**Table of density of states near the Fermi level and maximum shift of a host atom: point defects in crystals that contain copper**

For 11 point defects in crystals that contain copper we have calculated the density of states near the Fermi level and maximum shift of a host atom with r2SCAN, and the runs were done in VASP 6.6.1. The results are tabulated below.

```
crystal   crystal structure                                                             defect  DOS within 0.4 eV of the Fermi level (states/eV per atom)  max. shift of a host atom (Å)
CuPt2W               P4/mmm                                 W-on-Cu antisite, cell of 32 atoms                                                      0.513                           0.04
HfCu2P2               P-3m1                                  Cu interstitial, cell of 31 atoms                                                      0.164                           0.11
Al2Cu                 P-3m1                                   C interstitial, cell of 28 atoms                                                      0.279                           0.11
ZrCuSi2              P4/nmm                                Si-on-Cu antisite, cell of 32 atoms                                                      0.228                           0.12
Cu                      hcp                                   B interstitial, cell of 37 atoms                                                      0.303                           0.15
NbAlCuRu               Pmmm                                       Ru vacancy, cell of 31 atoms                                                      0.549                           0.15
Ti2AlCu                Pmmm                                Ti-on-Cu antisite, cell of 32 atoms                                                      0.899                           0.15
Al6CuPt2              P-3m1  Pt-on-Al antisite (next to 6 Al, 3 Cu and 1 Pt), cell of 36 atoms                                                      0.343                           0.15
CsCu4S3              P4/mmm                                       Cu vacancy, cell of 31 atoms                                                      0.557                           0.16
Cu2Pt                I4/mmm                                Pt-on-Cu antisite, cell of 27 atoms                                                      0.445                           0.27
GaCuS2                 R-3m                                   O interstitial, cell of 29 atoms                                                      0.142                           0.78
```

Of the crystals listed, the Ti-on-Cu antisite in Ti2AlCu has the highest density of states near the Fermi level, at 0.899 states/eV per atom, whilst the O interstitial in GaCuS2 has the lowest, at 0.142 states/eV per atom. As far as this table goes, knowing the maximum shift of a host atom of a crystal tells one little about its density of states near the Fermi level.